The values of formation energy and band gap below were calculated, not measured. They cover 11 crystals that contain oxygen and were obtained with PBE in CP2K. The mean atomic mass column is derived from the formula alone. With PBE, calculated band gaps tend to be smaller than measured ones.

```
crystal	structure	formation energy (eV/atom)	band gap (eV)	mean atomic mass (u)
SrCaTiRuO6	P4mm	-2.4410	0.0	37
HfNbO4	P2_1/m	-2.9644	0.0	56
Hf3WO8	Cmmm	-3.0520	0.0	71
SiGe2PbO8	Pmmm	-1.3540	0.0	42
TaNb3O10	Pm	-2.6361	2.5	44
CoPb2TeO6	Fm-3m	-0.8392	0.0	70
Si3GeO8	Pmm2	-2.2620	3.4	24
Si3SnO8	R3m	-2.1425	3.1	28
ZrTiO4	Pmmn	-3.1007	2.3	34
Ba2TiTaO6	P4/mmm	-3.0610	0.0	60
MoTeO6	Pmm2	-1.1004	0.0	40
```

Of all entries, CoPb2TeO6 has the highest formation energy (-0.8392 eV/atom). ZrTiO4 has the lowest (-3.1007 eV/atom). Between the formation energy and the mean atomic mass, this table shows no clear connection. A similar formation energy does not mean a similar mean atomic mass. ZrTiO4 and Ba2TiTaO6 have -3.1007 eV/atom and -3.0610 eV/atom, but 34 u and 60 u.